In this exercise we examine 8 point defects in crystals that contain titanium. The table reports their substitution energy, density of states near the Fermi level, change in volume per atom and distance to the site's neighbours, each calculated with LDA as implemented in VASP.

```
crystal,crystal structure,defect,substitution energy (eV),DOS within 0.4 eV of the Fermi level (states/eV per atom),change in volume (%),mean distance to neighbours (Å)
Ti3Hg,Cu3Au type,"Zn-doped, cell of 32 atoms",0.04,1.3,-1.08,2.78
TiTaCo6,P4/mmm,"Hf-doped, cell of 32 atoms",0.12,1.2,0.52,2.54
Ti3V2Si3,P6_3/mcm,"Mn-doped, cell of 32 atoms",0.23,0.7,-0.98,2.45
Ti2Nb2CN3,I4/mmm,"P-doped, cell of 32 atoms",3.62,0.4,3.30,2.34
TiTaNbC3,P3m1,"Mo-doped, cell of 24 atoms",1.43,0.3,-0.70,2.19
ZrTiN2,R-3m,"B-doped, cell of 32 atoms",3.22,0.3,1.13,2.21
Ti2CN,R-3m,"B-doped, cell of 28 atoms",0.99,0.3,0.75,2.15
TiSi2,Cmcm,"Ta-doped, cell of 30 atoms",0.81,0.3,0.50,2.66
```

On the whole, crystals with a larger distance to the site's neighbours have a lower substitution energy. The tendency does not hold in every case. Compare P-doped Ti2Nb2CN3 and B-doped Ti2CN: the former has the larger distance to the site's neighbours (2.34 Å against 2.15 Å), but its substitution energy is higher (3.62 eV against 0.99 eV). With distances to the site's neighbours of 2.19 Å and 2.21 Å, Mo-doped TiTaNbC3 and B-doped ZrTiN2 are almost alike in this respect, yet the substitution energy is 1.43 eV for the one and 3.22 eV for the other.